# Calculated electron affinity, mean nearest-neighbour distance, surface energy and ionisation energy of films that contain tantalum

The table lists electron affinity, mean nearest-neighbour distance, surface energy and ionisation energy for 11 films that contain tantalum, calculated with r2SCAN in the unnamed plane-wave code.

```
crystal        crystal structure    film  electron affinity (eV)  mean nearest-neighbour distance (Å)  surface energy (J/m²)  ionisation energy (eV)
Ta2O5(100)                  Cmmm   9.7 Å                   3.618                                1.916                  0.881                   6.391
TaAlO4(010)                 Pbcn  11.3 Å                   3.479                                1.833                  1.399                   7.372
LuTaO4(010)                   Pc  15.1 Å                   3.471                                1.967                  1.093                   7.640
TaGaO4(010)                 P2/c  11.2 Å                   4.144                                1.895                  1.484                   7.856
ScTaO4(010)                 P2/c  17.0 Å                   2.744                                1.937                  1.046                   7.287
TaBO4(110)              I4_1/amd  13.2 Å                   4.545                                1.567                  1.803                   8.356
LiTaO3(11-20)                R3c   5.1 Å                   2.151                                1.860                  1.195                   6.591
NaTaO3(11-20)                R3c  11.0 Å                   3.301                                1.975                  1.243                   6.868
TaInO4(001)                 P2/c   7.8 Å                   3.648                                1.931                  1.578                   6.874
TaC(110)             zinc blende   6.8 Å                   4.050                                2.025                  2.328                   4.335
TaZn2N3(100)              Cmc2_1  14.6 Å                   3.200                                1.941                  1.119                   5.754
```

On the whole, the surface energy is higher for crystals whose electron affinity is larger. The tendency fails for Ta2O5(100) compared with LiTaO3(11-20). Its electron affinity is larger (3.618 eV against 2.151 eV), but its surface energy is lower (0.881 J/m² against 1.195 J/m²). The electron affinity is largest for TaBO4(110) (4.545 eV) and smallest for LiTaO3(11-20) (2.151 eV).